## Crystals of space group Imm2: mean nearest-neighbour distance, density and density of states near the Fermi level

The table below lists the mean nearest-neighbour distance, density and density of states near the Fermi level of 12 crystals of space group Imm2, all calculated with PBEsol in GPAW.

```
crystal    mean nearest-neighbour distance (Å)  density (g/cm³)  DOS within 0.2 eV of the Fermi level (states/eV per atom)
InAgSn                                    3.02             8.46                                                       0.39
ScTaV2Re2                                 2.69            12.30                                                       0.46
PtRu3                                     2.64            15.07                                                       1.07
GeSn                                      2.61             5.56                                                       0.09
VNiPt                                     2.58            13.28                                                       0.79
ZrMoP2                                    2.49             6.48                                                       0.28
GeSn4C                                    2.48             6.06                                                       0.28
Ge9Sn                                     2.48             5.34                                                       0.03
HfTa3WC5                                  2.21            14.53                                                       0.33
HfTaVC3                                   2.18            11.50                                                       0.39
HfTiCrN3                                  2.09             8.96                                                       0.35
KAlRu2O6                                  1.92             5.69                                                       0.65
```

Crystals with a higher density tend to have a higher density of states near the Fermi level as well, though this is not a strict rule. The tendency does not hold for HfTa3WC5 and KAlRu2O6. The density of HfTa3WC5 is higher, 14.53 g/cm³ compared with 5.69 g/cm³, but its density of states near the Fermi level, 0.33 states/eV per atom, is lower than that of KAlRu2O6, 0.65 states/eV per atom. Among these crystals, Ge9Sn has the lowest density, 5.34 g/cm³, while PtRu3 has the highest density, 15.07 g/cm³. The 3 crystals that contain germanium have a mean density of 5.65 g/cm³, the others one of 10.70 g/cm³.